## Calculated effective electron mass and band gap of sheets that contain iodine

We used GPAW with PBE+D3(BJ) to calculate the effective electron mass and band gap of 11 sheets that contain iodine. The table shows the values.

<table>
<tr><th>crystal</th><th>form</th><th>electron mass (mₑ)</th><th>band gap (eV)</th></tr>
<tr><td>MgI2</td><td>3 layers</td><td>0.401</td><td>3.6</td></tr>
<tr><td>AuI</td><td>2 layers</td><td>0.744</td><td>1.5</td></tr>
<tr><td>BiSbI6</td><td>single layer</td><td>0.367</td><td>2.3</td></tr>
<tr><td>SI2O6</td><td>2 layers</td><td>0.430</td><td>2.0</td></tr>
<tr><td>Cd2I3Cl</td><td>3 layers</td><td>0.431</td><td>2.0</td></tr>
<tr><td>PbI2</td><td>2 layers</td><td>0.257</td><td>2.4</td></tr>
<tr><td>MgPb3I8</td><td>2 layers</td><td>0.282</td><td>2.5</td></tr>
<tr><td>CdI2</td><td>2 layers</td><td>0.455</td><td>2.3</td></tr>
<tr><td>Bi2I3Br3</td><td>2 layers</td><td>0.424</td><td>2.5</td></tr>
<tr><td>HgI2</td><td>single layer</td><td>0.451</td><td>1.9</td></tr>
<tr><td>SrIF</td><td>single layer</td><td>0.384</td><td>4.6</td></tr>
</table>

The effective electron mass tends to fall as the band gap rises. Compare MgI2 and PbI2. The band gap is 3.6 eV for MgI2 and 2.4 eV for PbI2. The effective electron mass of MgI2, 0.401 mₑ, is nevertheless larger than that of PbI2, 0.257 mₑ. Bi2I3Br3 and BiSbI6 are also an exception. Bi2I3Br3 has the larger band gap (2.5 eV against 2.3 eV), yet its effective electron mass is larger (0.424 mₑ against 0.367 mₑ). The effective electron mass is largest for AuI and smallest for PbI2.